For 9 crystals that contain caesium, we calculate the band gaps with PBEsol, running the calculations in FLEUR, and collect the results in the table below. The structures come from an earlier relaxation with r2SCAN. The mean atomic mass is simple arithmetic on the formula, not an output of the calculations.

```
crystal,structure,mean atomic mass (u),band gap (eV)
CsIO3,R3m,61.56,3.08
CsCl,rock salt,84.18,4.79
CsPbCl3,cubic perovskite,89.29,1.96
CsLuSeS,P2/m,104.73,1.73
CsMgI3,P6_3/mmc,107.58,3.11
CsSnI2Br,Pmmm,117.06,1.49
CsPbI3,cubic perovskite,144.16,1.34
Cs5Sr2Bi3,I4/mmm,146.67,0.00
CsBi2,cubic Laves,183.62,0.00
```

Where the band gap is larger, the mean atomic mass tends to be lower. With a band gap of 3.11 eV, CsMgI3 outranks CsPbCl3 at 1.96 eV. Its mean atomic mass, however, comes out higher: 107.58 u for CsMgI3 against 89.29 u for CsPbCl3.

PBEsol tends to give band gaps that are smaller than the measured values.